The table lists the bulk modulus and density of 12 crystals that contain oxygen, calculated with rigid-ion Morse in LAMMPS. These results do not show that every crystal listed can be made. Some of them exist only on paper.

| crystal | structure | bulk modulus (GPa) | density (g/cm³) |
|---|---|---|---|
| SiGe3O8 | P2/m | 288 | 5.67 |
| Si2GeSnO8 | Pmmm | 279 | 5.49 |
| Zr2GeSnO8 | P2/m | 254 | 5.93 |
| SnO2 | fluorite | 233 | 7.67 |
| Sc4ZrTi2O12 | R-3 | 219 | 4.28 |
| Ba3ZrTiSnO9 | Amm2 | 165 | 6.50 |
| Zn4Si2GeSnO12 | R3 | 146 | 5.91 |
| LiTiCrO4 | Imma | 144 | 3.81 |
| Ti2SnO6 | C222 | 83 | 2.77 |
| Sr6ZrO8 | Fm-3m | 71 | 4.66 |
| Li4GeO4 | P-1 | 69 | 2.95 |
| Mg4ZrGeO8 | I-4 | 55 | 3.48 |

The bulk modulus is highest for SiGe3O8, with 288 GPa, and lowest for Mg4ZrGeO8, with 55 GPa. The density and the bulk modulus tend to rise together, with a higher density usually accompanied by a higher bulk modulus. An exception is seen for Ba3ZrTiSnO9 and Si2GeSnO8: Ba3ZrTiSnO9 has the higher density of the two (6.50 g/cm³ against 5.49 g/cm³), yet its bulk modulus is lower (165 GPa against 279 GPa).